The data set covers 11 crystals of space group Fm-3m. For each crystal it gives band gap, maximum zone-centre phonon frequency without LO shift, minimum optical phonon frequency and density, calculated with r2SCAN using VASP 6.6.1.

```
crystal,band gap (eV),"max. phonon at Γ, no LO shift (cm⁻¹)",min. optical phonon at Γ (cm⁻¹),density (g/cm³)
Nb3Mo,0.000,240,190,9.017
LaMg3,0.000,231,170,3.351
Fe3Pb,0.000,222,145,10.588
Ba2TaAlO6,4.084,786,141,7.577
Ba2TaGaO6,4.419,794,132,7.850
Ta3Nb,0.000,188,122,14.535
Rb2PdF6,2.712,597,81,4.210
Cs2TeI6,1.595,157,13,4.556
Ba2HfPbO6,2.771,766,-67,8.337
Ba2YNbO6,3.523,808,-80,6.063
Sr2CaMoO6,2.451,855,-183,4.805
```

The density ranges from 3.351 g/cm³ for LaMg3 to 14.535 g/cm³ for Ta3Nb. The density does not follow the minimum optical phonon frequency in any clear way here. The mean density is 9.987 g/cm³ for the 3 crystals that contain tantalum. For the remaining crystals it is 6.366 g/cm³. The table lists imaginary phonon frequencies as negative values. A structure with at least one such value is not stable in this form.